Band gap, minimum optical phonon frequency and static permittivity of crystals that contain sodium

For 7 crystals that contain sodium, the band gap, minimum optical phonon frequency and static permittivity were calculated with PBEsol in Quantum ESPRESSO 7.5 and are given in the table.

\begin{tabular}{lrrr}
\hline
crystal & band gap (eV) & min. optical phonon at Γ (cm⁻¹) & static relative permittivity \\
\hline
Na3LiCl4 (P-43m) & 4.935 & 56.8 & 4.00 \\
NaBF4 (Cmcm) & 8.000 & 42.5 & 4.74 \\
K2NaAlF6 (Fm-3m) & 7.002 & 33.4 & 7.33 \\
KNaTe (Pnma) & 1.998 & 53.4 & 8.76 \\
NaLiTe (P4/nmm) & 2.288 & 69.4 & 10.69 \\
NaAgBr2 (P4/mmm) & 0.803 & 34.8 & 11.30 \\
NaBiS2 (R-3m) & 1.394 & 95.2 & 35.97 \\
\hline
\end{tabular}

The static permittivity ranges from 4.00 for Na3LiCl4 to 35.97 for NaBiS2. The band gap tends to fall as the static permittivity rises across the table. The tendency does not hold for NaBF4 and Na3LiCl4. Although NaBF4 has a higher static permittivity, 4.74 against 4.00, its band gap of 8.000 eV is larger than the 4.935 eV of Na3LiCl4. The band gaps from PBEsol usually fall below the measured band gaps.